Density and mean nearest-neighbour distance of crystals that contain aluminium

Below are 13 crystals that contain aluminium. For each, the table gives density and mean nearest-neighbour distance as calculated with PBEsol in the unnamed plane-wave code.

| crystal | density (g/cm³) | mean nearest-neighbour distance (Å) |
|---|---|---|
| AlB2PN2 (Imm2) | 2.277 | 1.601 |
| AlGaInP3 (P1) | 3.853 | 2.385 |
| Al2GaSb2P (Cm) | 4.284 | 2.466 |
| KAlTe2 (I4/mcm) | 4.287 | 2.849 |
| La2Al3In (Pmm2) | 5.394 | 2.879 |
| Al2GaInTe4 (I222) | 5.674 | 2.811 |
| AlB5Sb6 (P3m1) | 5.802 | 2.291 |
| Al6WMo (P4/mmm) | 6.161 | 2.682 |
| AlIn7N8 (Cm) | 6.629 | 2.069 |
| AlCu3 (Cu3Au type) | 7.542 | 2.568 |
| AlInFe6C2 (Fm-3m) | 7.820 | 2.036 |
| AlCu7 (I4/mmm) | 8.417 | 2.520 |
| EuZn2AlPt (Imm2) | 8.943 | 2.637 |

Density says little about mean nearest-neighbour distance in this set. No clear pattern shows. For density, the top value is 8.943 g/cm³, for EuZn2AlPt. The bottom value is 2.277 g/cm³, for AlB2PN2.